Crystals that contain tantalum: density of states near the Fermi level and density

Using VASP at the PBE level, the density of states near the Fermi level and density were obtained for 18 crystals that contain tantalum. They are listed below. Bear in mind that PBE usually overestimates volumes slightly, and the densities are correspondingly a little low.

| crystal | structure | DOS within 0.2 eV of the Fermi level (states/eV per atom) | density (g/cm³) |
|---|---|---|---|
| Ta4NbN5 | Amm2 | 0.04 | 13.5 |
| BaSrHfTaO6 | F-43m | 0.21 | 8.0 |
| TaGa3 | I4/mmm | 0.21 | 10.1 |
| Ta2W2CN3 | P3m1 | 0.25 | 15.4 |
| TaVB2 | R-3m | 0.25 | 9.5 |
| Li2TaOsO6 | R3 | 0.27 | 7.5 |
| SrCaTa2O6 | I-42m | 0.27 | 7.4 |
| Ta2WC3 | I4/mmm | 0.38 | 14.7 |
| ZrTaNbN3 | Imm2 | 0.38 | 10.0 |
| TaNbSi2 | Amm2 | 0.39 | 8.5 |
| ZrTa3Ge4 | Pmm2 | 0.44 | 10.9 |
| TaNbV2C4 | P4/mmm | 0.52 | 8.6 |
| TaNbSi2 | R-3m | 0.64 | 8.0 |
| Hf2TaVC2 | Cm | 0.66 | 11.8 |
| TiTaAg2 | P4/mmm | 0.94 | 10.6 |
| LaCeTa2S2 | P4mm | 1.24 | 8.1 |
| Ti2TaRu4W | P4/mmm | 1.25 | 11.9 |
| Ta2Ni | antifluorite | 1.27 | 13.3 |

At 1.27 states/eV per atom, the density of states near the Fermi level of Ta2Ni is the highest in the table. That of Ta4NbN5, 0.04 states/eV per atom, is the lowest. The density of states near the Fermi level does not follow the density in any evident way in these data.